**A comparison of longitudinal speed of sound, estimated Vickers hardness and Poisson's ratio among crystals of two elements**

This section collects the longitudinal speed of sound, estimated Vickers hardness and Poisson's ratio of 9 crystals of two elements. Every value was obtained from WC calculations carried out in SIESTA.

\begin{tabular}{lrrrr}
\hline
crystal & structure & longitudinal speed of sound (km/s) & estimated Vickers hardness (GPa) & Poisson's ratio \\
\hline
BAs & zinc blende & 7.415 & 18 & 0.137 \\
Si7Ge & P-43m & 7.853 & 9 & 0.227 \\
Si7C & P-43m & 8.992 & 11 & 0.232 \\
Si5Sn3 & P-43m & 5.484 & 6 & 0.244 \\
GeSn & zinc blende & 4.125 & 5 & 0.256 \\
GeSn & P3m1 & 3.971 & 4 & 0.286 \\
InP & wurtzite & 4.788 & 5 & 0.292 \\
InSb & zinc blende & 3.578 & 3 & 0.298 \\
GeSn & P-3m1 & 3.809 & 3 & 0.305 \\
\hline
\end{tabular}

On the whole, the estimated Vickers hardness runs against the Poisson's ratio, with crystals of higher Poisson's ratio mostly showing a lower estimated Vickers hardness. The trend does not hold for every pair. For Si7C the Poisson's ratio is 0.232, higher than the 0.227 of Si7Ge, but the estimated Vickers hardness of Si7C is 11 GPa, which is higher than the 9 GPa found for Si7Ge. The 4 crystals that contain tin have a mean estimated Vickers hardness of 4 GPa, while the mean for the remaining crystals is 9 GPa.